Minimum direct gaps of crystals that contain arsenic

This table lists the minimum direct gaps of 10 crystals that contain arsenic. The values were calculated with rSCAN in GPAW. A relaxation with PBEsol was done first. The calculations here use the resulting structures. The calculations did not produce the mean atomic mass. It was worked out from the formula.

```
crystal,mean atomic mass (u),minimum direct gap (eV)
GaInSbAs (P3m1),95.3,0.153
Al2InSb2As (I-4m2),81.2,0.781
GaIn2As2P (Cm),80.0,0.612
Ga4Sb2AsP (Cm),78.5,0.630
AlGa3SbAs3 (Cm),72.8,0.811
Al4Sb3As (P-4m2),68.5,1.237
AlInAsP (Pmm2),61.9,1.565
Al2InAsP2 (I-4m2),50.9,2.108
AlGa2AsP2 (P3m1),50.5,1.967
Al2GaAsP2 (I-4m2),43.4,2.044
```

Of all crystals in the table, Al2InAsP2 has the largest minimum direct gap, at 2.108 eV. GaInSbAs has the smallest minimum direct gap, at 0.153 eV. In most cases, a higher mean atomic mass goes with a smaller minimum direct gap. The trend does not hold for Al2InSb2As and GaIn2As2P. Al2InSb2As has a mean atomic mass of 81.2 u, while GaIn2As2P has 80.0 u. However, Al2InSb2As has a minimum direct gap of 0.781 eV, which is larger than the 0.612 eV of GaIn2As2P. A mean minimum direct gap of 1.502 eV is found for the 7 crystals that contain aluminium. The remaining crystals give a mean of 0.465 eV.